# Crystals of space group Immm: density, volume per atom and formation energy

For 15 crystals of space group Immm, density, volume per atom and formation energy were calculated with MACE-MPA-0, using MACE. The table gives the results. The mean atomic mass is not a calculated result. It follows from the formula.

| crystal | density (g/cm³) | mean atomic mass (u) | volume per atom (Å³) | formation energy (eV/atom) |
|---|---|---|---|---|
| Ti3V2N5 | 5.75 | 31.6 | 9.109 | -1.50 |
| Sc2AlN3 | 4.19 | 26.5 | 10.506 | -1.63 |
| Sc3Ga2N5 | 5.30 | 34.4 | 10.788 | -1.18 |
| NiCu2 | 8.87 | 61.9 | 11.592 | 0.03 |
| Sc3SN2 | 4.06 | 32.5 | 13.285 | -1.84 |
| VPt2 | 16.61 | 147.0 | 14.696 | -0.54 |
| Pd3Pt2 | 15.26 | 141.9 | 15.439 | -0.03 |
| LuBi2N3 | 11.01 | 105.8 | 15.954 | -0.13 |
| InNi2Sb | 8.92 | 88.5 | 16.480 | 0.03 |
| TaNbV2S8 | 4.61 | 52.7 | 18.994 | -0.82 |
| Y2AlSi2 | 4.25 | 52.2 | 20.392 | -0.74 |
| Sr2CuS3 | 3.83 | 55.8 | 24.180 | -1.42 |
| Sn5SeS4 | 5.18 | 80.1 | 25.686 | -0.41 |
| SnPb4S5 | 6.87 | 110.8 | 26.791 | -0.51 |
| Sr3Al2Si2 | 3.21 | 53.3 | 27.599 | -0.41 |

As a rule, where the density is higher, the mean atomic mass is higher too. Ti3V2N5 and Sr2CuS3 go against this. Ti3V2N5 has the higher density (5.75 g/cm³ against 3.83 g/cm³), yet its mean atomic mass is lower: 31.6 u against 55.8 u. More room per atom explains why Sr2CuS3 falls below Ti3V2N5 in density. The volume per atom is 24.180 Å³ for Sr2CuS3 and 9.109 Å³ for Ti3V2N5. With density equal to mean atomic mass over volume per atom, this outweighs the heavier atoms of Sr2CuS3.